Calculated values of longitudinal speed of sound, transverse speed of sound, density of states near the Fermi level and Young's modulus for 8 crystals of four elements are collected in the table. All calculations used PBE and were run in the unnamed code.

| crystal | longitudinal speed of sound (km/s) | transverse speed of sound (km/s) | DOS within 0.2 eV of the Fermi level (states/eV per atom) | Young's modulus (GPa) |
|---|---|---|---|---|
| NaLiSn4As4 (P2/m) | 3.165 | 1.659 | 0.33 | 38 |
| NaSc2AgTe4 (P4/mmm) | 3.825 | 2.042 | 0.27 | 61 |
| Pd4Pt2Si2Ge (Amm2) | 4.319 | 1.915 | 0.22 | 117 |
| Ca3Al2GaSb (Imm2) | 4.892 | 2.896 | 0.37 | 66 |
| Si4Ge4SnC (Imm2) | 5.810 | 3.423 | 0.11 | 124 |
| AlGaAsN (Pmm2) | 5.964 | 3.274 | 0.15 | 128 |
| BaHfTi2O6 (P4/mmm) | 6.020 | 2.917 | 0.48 | 160 |
| NbMo3C2N2 (P3m1) | 8.534 | 5.069 | 0.28 | 539 |

The lowest Young's modulus, 38 GPa, belongs to NaLiSn4As4, and the highest, 539 GPa, to NbMo3C2N2. Crystals with a higher Young's modulus tend to have a higher longitudinal speed of sound as well. One departure from this trend concerns Pd4Pt2Si2Ge and Ca3Al2GaSb. Although the Young's modulus of Pd4Pt2Si2Ge is higher (117 GPa versus 66 GPa), its longitudinal speed of sound is lower (4.319 km/s versus 4.892 km/s).